This table holds calculated ionisation energy, band gap and electron affinity for 10 films with (110) faces that contain phosphorus. The method was HSE06, and the program was VASP 6.6.1. The crystal structures were relaxed beforehand with PBE.

| crystal | crystal structure | film | ionisation energy (eV) | band gap (eV) | electron affinity (eV) |
|---|---|---|---|---|---|
| Sr3Ca6BiSb2P3(110) | – | 9 Å, Sb at the surface | 3.814 | 0.8 | 2.992 |
| Al3PN2(110) | Cmc2_1 | 5.0 Å | 6.438 | 2.9 | 3.572 |
| YPb2BiP2S2(110) | – | 12 Å, Bi at the surface | 3.771 | 0.2 | 3.587 |
| InP(110) | – | 8 Å, P at the surface | 5.645 | 1.9 | 3.714 |
| Al2SbP(110) | – | 8 Å, Sb at the surface | 4.800 | 0.8 | 4.036 |
| Al2PN(110) | – | 8 Å, N at the surface | 5.493 | 1.4 | 4.106 |
| ZnGeP2(110) | I-42d | 9.7 Å | 5.802 | 1.4 | 4.396 |
| B2SbP(110) | – | 8 Å, P at the surface | 5.230 | 0.8 | 4.466 |
| In2BiP(110) | – | 10 Å, P at the surface | 4.960 | 0.3 | 4.674 |
| BP(110) | zinc blende | 11.3 Å | 6.032 | 1.1 | 4.981 |

The ionisation energy is highest for Al3PN2(110) and lowest for YPb2BiP2S2(110). The two values are 6.438 eV and 3.771 eV. A larger band gap usually goes with a higher ionisation energy in this table.

The trend fails for Sr3Ca6BiSb2P3(110) against In2BiP(110). Band gap: 0.8 eV and 0.3 eV. Ionisation energy: 3.814 eV and 4.960 eV. The ionisation energy of Sr3Ca6BiSb2P3(110) is lower despite the larger band gap. The 3 crystals that contain bismuth have a mean ionisation energy of 4.182 eV. The rest average 5.634 eV.